Films that contain germanium: ionisation energy, band gap and electron affinity

Below are the ionisation energy, band gap and electron affinity of 7 films that contain germanium. All values were calculated with optB86b-vdW using VASP. The crystal structures had been relaxed with PBE before these calculations.

```
crystal	crystal structure	film	ionisation energy (eV)	band gap (eV)	electron affinity (eV)
SiGe3(11-20)	P3m1	12.0 Å, H-capped	4.6	0.85	3.72
SiGe(110)	zinc blende	9.9 Å, H-capped	4.7	1.13	3.56
SiGe2Sn(11-20)	R3m	8.4 Å, H-capped	4.7	0.91	3.81
Si2GeC(11-20)	P3m1	7.1 Å	4.9	0.36	4.52
Si2Ge(001)	C2/m	10.1 Å, H-capped	5.0	1.27	3.77
ZrGeO4(100)	I-4m2	7.7 Å	6.8	2.64	4.21
In2Ge2O7(110)	C2/m	5.3 Å	7.6	1.52	6.07
```

The largest band gap in the table belongs to ZrGeO4(100) (2.64 eV), the smallest to Si2GeC(11-20) (0.36 eV). In most cases, the crystals whose ionisation energy is higher also have a larger band gap. Against the tendency, Si2GeC(11-20) has a higher ionisation energy than SiGe(110) (4.9 eV against 4.7 eV) and still a band gap that is smaller, 0.36 eV against 1.13 eV.